A table of distance to the site's neighbours, change in volume per atom and maximum atomic spin moment for point defects in crystals that contain aluminium

The table below lists the distance to the site's neighbours, change in volume per atom and maximum atomic spin moment of 9 point defects in crystals that contain aluminium, all calculated with PBEsol in Quantum ESPRESSO.

```
crystal,crystal structure,defect,mean distance to neighbours (Å),change in volume (%),max. spin moment of an atom (μB)
MnAlNi2,Heusler,12.5% Cr,2.48,0.1,3.18
Al2CdS4,I-4,"Au-doped, cell of 35 atoms",2.45,-0.6,0.24
AlGaIn2O6,P-6m2,"Pb-doped, cell of 30 atoms",2.32,2.1,0.14
Mn2AlB2,Cmmm,"Fe-doped, cell of 25 atoms",2.12,0.3,1.20
Al3GaO6,R3,"Ge-doped, cell of 40 atoms",2.08,1.1,0.20
TiVAl2O6,R-3,"Hf-doped, cell of 40 atoms",2.07,2.1,1.82
Al2CuO4,spinel,"Sb-doped, cell of 28 atoms",2.06,4.5,0.31
Al3InO6,R3,8.33% N,2.01,1.2,0.54
Rb2Al2As2O7,Imm2,14.3% N,1.85,2.3,0.56
```

As a rule of thumb, the change in volume per atom tends to be smaller where the distance to the site's neighbours is larger. There are exceptions. Not all crystals follow this pattern. The distance to the site's neighbours is larger for Pb-doped AlGaIn2O6 (2.32 Å) than for Ge-doped Al3GaO6 (2.08 Å), whereas the change in volume per atom of Pb-doped AlGaIn2O6 (2.1 %) is larger than that of Ge-doped Al3GaO6 (1.1 %).

The 6 crystals that contain oxygen have a mean distance to the site's neighbours of 2.06 Å. The others average 2.35 Å. The distance to the site's neighbours of Hf-doped TiVAl2O6, 2.07 Å, is very close to that of Sb-doped Al2CuO4, 2.06 Å. Their change in volume per atom is not: 2.1 % for Hf-doped TiVAl2O6 and 4.5 % for Sb-doped Al2CuO4. Of all the crystals in the table, MnAlNi2 with 12.5% Cr has the largest distance to the site's neighbours at 2.48 Å, while Rb2Al2As2O7 with 14.3% N has the smallest distance to the site's neighbours at 1.85 Å.